# Band gaps of crystals of space group P4/mmm

We ran PW91 calculations in FLEUR on 6 crystals of space group P4/mmm, and the table shows the resulting band gaps. The crystal structures used here had been relaxed beforehand with LDA. While the other values are calculated, the mean atomic mass is read off from the composition given by the formula.

```
crystal    band gap (eV)  mean atomic mass (u)
Ca2TiSnO6          1.901                  34.3
TiCrCN             0.000                  31.5
Ba2TiSnO6          1.968                  53.7
Sr2TiSnO6          2.022                  43.8
Ti2Fe4SnC          0.000                  56.2
CaNbSO2            0.000                  39.4
```

The series Ca2TiSnO6 1.901 eV, Sr2TiSnO6 2.022 eV, Ba2TiSnO6 1.968 eV replaces one element by the next heavier one in its group, but the band gap neither rises nor falls all the way. We could not find any clear connection between the band gap and the mean atomic mass in these crystals.